### Computed substitution energy and gap between filled and empty levels of selected tellurium-doped crystals that contain sulfur

This table gives substitution energy and gap between filled and empty levels for 11 tellurium-doped crystals that contain sulfur. None of these values are measured. They come from PBE calculations carried out in VASP.

| crystal | crystal structure | defect | substitution energy (eV) | gap between filled and empty levels (eV) |
|---|---|---|---|---|
| Pb2SeS | R-3m | Te-doped, cell of 28 atoms | 0.480 | 0.49 |
| GaS | – | Te-doped, sheet, cell of 36 atoms | 0.792 | 2.21 |
| PbS | rock salt | Te-doped, cell of 32 atoms | 0.665 | 0.42 |
| Ge2SeS3 | – | Te-doped, sheet, cell of 36 atoms | 0.577 | 0.14 |
| Cd3SeS2 | C2 | Te-doped, cell of 24 atoms | 0.535 | 0.12 |
| AgBiS | Pnma | Te-doped, cell of 24 atoms | 0.090 | 0.00 |
| Mg2SnPb3S6 | P3m1 | Te-doped, cell of 36 atoms | 0.872 | 0.11 |
| Sn2SeS3 | Imm2 | Te-doped, cell of 24 atoms | 0.559 | 0.26 |
| In2SeS | – | Te-doped, sheet, cell of 36 atoms | 0.499 | 1.52 |
| Zn2HgSeS2 | P3m1 | Te-doped, cell of 36 atoms | 0.408 | 0.00 |
| Cd4Se3S | P-43m | Te-doped, cell of 32 atoms | 0.382 | 0.54 |

The gap between filled and empty levels and the substitution energy do not appear to be related in any clear way for these crystals. All defects considered here are neutral. Their energies refer to exchange of atoms with the pure elements.